Results for crystals of space group Pmm2: maximum zone-centre phonon frequency without LO shift, minimum optical phonon frequency and effective hole mass

Here are the maximum zone-centre phonon frequency without LO shift, minimum optical phonon frequency and effective hole mass I got for 11 crystals of space group Pmm2. All values were calculated in VASP with PBE.

| crystal | max. phonon at Γ, no LO shift (cm⁻¹) | min. optical phonon at Γ (cm⁻¹) | hole mass (mₑ) |
|---|---|---|---|
| B4P3N | 889.48 | 265.19 | 0.30 |
| ZrTiGe2O6 | 824.36 | -157.27 | 0.82 |
| YTaPb2O6 | 802.42 | -89.13 | 0.73 |
| ZrTiSn2O6 | 778.76 | -45.67 | 0.55 |
| ZrSnPb2O6 | 720.97 | -73.38 | 0.69 |
| Al3Ga3AsP5 | 440.40 | 71.32 | 0.27 |
| Al3AsP2 | 439.25 | 76.00 | 0.42 |
| SrHgPCl | 338.00 | 34.01 | 1.08 |
| MgZnSeS | 331.17 | 82.41 | 0.44 |
| CdSnSeS | 211.43 | 32.94 | 0.71 |
| ZnCdTeSe | 172.89 | 45.60 | 0.14 |

There was a general tendency for a higher minimum optical phonon frequency to go with a smaller effective hole mass. This did not hold for SrHgPCl compared with ZrSnPb2O6. With a higher minimum optical phonon frequency of 34.01 cm⁻¹ against -73.38 cm⁻¹, SrHgPCl still had a larger effective hole mass, 1.08 mₑ against 0.69 mₑ. The smallest effective hole mass belonged to ZnCdTeSe (0.14 mₑ) and the largest effective hole mass to SrHgPCl (1.08 mₑ).

In the phonon table, a negative frequency stood for an imaginary one, which meant the structure was not stable in this form.